Calculated reflectance at 589 nm and mean nearest-neighbour distance of crystals of space group P4_2/mnm that contain oxygen

For 6 crystals of space group P4_2/mnm that contain oxygen, the reflectance at 589 nm and mean nearest-neighbour distance were obtained from PBEsol calculations in VASP and are collected in the following table.

| crystal | reflectance at 589 nm (%) | mean nearest-neighbour distance (Å) |
|---|---|---|
| Ta2PdO6 | 20.4 | 2.001 |
| Ta2ZnO6 | 19.5 | 1.993 |
| KO | 7.7 | 2.035 |
| BeO | 7.5 | 1.618 |
| NaO | 6.7 | 1.899 |
| LiO | 6.6 | 1.710 |

Of all entries, Ta2PdO6 shows the highest reflectance at 589 nm (20.4 %) and LiO the lowest (6.6 %). On the whole, crystals with a higher reflectance at 589 nm are found to have a larger mean nearest-neighbour distance. A deviation is observed for Ta2PdO6 compared with KO. Its reflectance at 589 nm is higher (20.4 % against 7.7 %), but its mean nearest-neighbour distance (2.001 Å) is smaller than that of KO (2.035 Å). A steady increase of the reflectance at 589 nm is observed down the group in the series LiO 6.6 %, NaO 6.7 %, KO 7.7 %.